# Calculated mean nearest-neighbour distance and formation energy for crystals that contain germanium

This page collects 13 crystals that contain germanium together with their mean nearest-neighbour distance and formation energy, which we calculated with r2SCAN using VASP. The mean atomic mass is not a result of the calculations but follows directly from the chemical formula.

\begin{tabular}{lrrrr}
\hline
crystal & structure & mean atomic mass (u) & mean nearest-neighbour distance (Å) & formation energy (eV/atom) \\
\hline
BaSrGe & half-Heusler & 99.2 & 3.40 & -0.609 \\
KGeSb & P6\_3mc & 77.8 & 2.97 & -0.330 \\
Ge4SnTe4Se & R3m & 99.9 & 2.82 & -0.110 \\
GeSn14C & F-43m & 109.2 & 2.61 & 0.230 \\
Ta6NiGe2 & P-62m & 143.3 & 2.61 & -0.315 \\
ZrTi3Si4Ge4 & C2 & 53.1 & 2.58 & -0.440 \\
Mo3Si4Ge2 & C2 & 60.6 & 2.57 & -0.280 \\
HfTi7Si7Ge & Pm & 48.9 & 2.50 & -0.776 \\
Ge3As4 & P6\_3 & 73.9 & 2.48 & 0.182 \\
Ni2Pd5Si2Ge2 & P3m1 & 77.4 & 2.42 & -0.359 \\
Si5Ge3 & Pmm2 & 44.8 & 2.38 & 0.010 \\
Ca2CdGeO5 & Pmm2 & 38.4 & 1.98 & -2.170 \\
GeO2 & P6\_222 & 34.9 & 1.75 & -1.711 \\
\hline
\end{tabular}

As a rule of thumb for this table, a larger mean nearest-neighbour distance goes along with a higher mean atomic mass, though not in every case. The tendency does not hold for BaSrGe and Ta6NiGe2. Although the mean nearest-neighbour distance of BaSrGe is larger (3.40 Å against 2.61 Å), its mean atomic mass is lower than that of Ta6NiGe2 (99.2 u against 143.3 u). The largest mean nearest-neighbour distance in the table belongs to BaSrGe (3.40 Å), and the smallest to GeO2 (1.75 Å).

Whether all of these crystals can be made is not something these calculations can answer, and some of them exist only on paper.